Here the calculated formation energy and volume per atom are shown for 9 crystals of three elements. The values come from PET-OMAD-S calculations carried out in UPET. The mean atomic mass follows from the formula of each crystal, so it is known before any calculation is run.

| crystal | formation energy (eV/atom) | mean atomic mass (u) | volume per atom (Å³) |
|---|---|---|---|
| Si2GeC3 (C2/m) | 0.49 | 27 | 11.60 |
| In2BAs3 (Imm2) | 0.02 | 78 | 22.48 |
| Ga4As3P (I-42m) | -0.33 | 67 | 22.01 |
| LuGaSn (Imma) | -0.42 | 121 | 22.11 |
| HfCu2P2 (P-3m1) | -0.67 | 74 | 14.86 |
| Ti4CN (I-4m2) | -1.09 | 36 | 12.74 |
| Y3ScSb4 (Pm-3m) | -1.13 | 100 | 27.70 |
| Mg6TeSe5 (R3) | -1.15 | 56 | 27.24 |
| ZrNbN2 (P4/mmm) | -1.56 | 53 | 11.13 |

Knowing the volume per atom of a crystal in this set says little about its formation energy. At 0.49 eV/atom, the formation energy of Si2GeC3 is the highest in this set, while ZrNbN2 has the lowest formation energy, -1.56 eV/atom.